### Maximum shift of a host atom and density of states near the Fermi level across a set of hafnium vacancies

The table below lists the maximum shift of a host atom and density of states near the Fermi level of 11 hafnium vacancies. All values were calculated with PBEsol in Quantum ESPRESSO 7.5.

| crystal | crystal structure | defect | max. shift of a host atom (Å) | DOS within 0.4 eV of the Fermi level (states/eV per atom) |
|---|---|---|---|---|
| HfC | I4/mmm | Hf vacancy, +1% biaxial strain in the (001) plane, cell of 31 atoms | 0.10 | 0.249 |
| Zr2HfCN2 | P3m1 | Hf vacancy, cell of 23 atoms | 0.14 | 0.186 |
| ZrHfC2 | R-3m | Hf vacancy, cell of 31 atoms | 0.09 | 0.292 |
| ZrHfN2 | P4/mmm | Hf vacancy, cell of 31 atoms | 0.08 | 0.295 |
| ZrHfMo2Si2 | Pmc2_1 | Hf vacancy, cell of 23 atoms | 0.15 | 0.412 |
| ZrHf9 | P-6m2 | Hf vacancy (site 5 of 5), cell of 39 atoms | 0.13 | 0.946 |
| HfTi2N3 | P-3m1 | Hf vacancy, cell of 23 atoms | 0.10 | 0.342 |
| Hf3TiC2N2 | R3m | Hf vacancy (site 3 of 3), cell of 31 atoms | 0.10 | 0.180 |
| CaHfCd6 | P4/mmm | Hf vacancy, cell of 31 atoms | 0.06 | 0.607 |
| Hf4Al3 | P6/mmm | Hf vacancy (15-fold site), cell of 27 atoms | 0.07 | 0.640 |
| HfAu2 | I4/mmm | Hf vacancy, cell of 26 atoms | 0.05 | 0.326 |

- The largest maximum shift of a host atom is found for the Hf vacancy in ZrHfMo2Si2 and the smallest for the Hf vacancy in HfAu2, with values of 0.15 Å and 0.05 Å.
- The maximum shift of a host atom and the density of states near the Fermi level do not seem to be related in any clear way for these crystals.
- For the crystals that contain zirconium, 5 in total, the mean maximum shift of a host atom is 0.12 Å. For the rest it is 0.08 Å.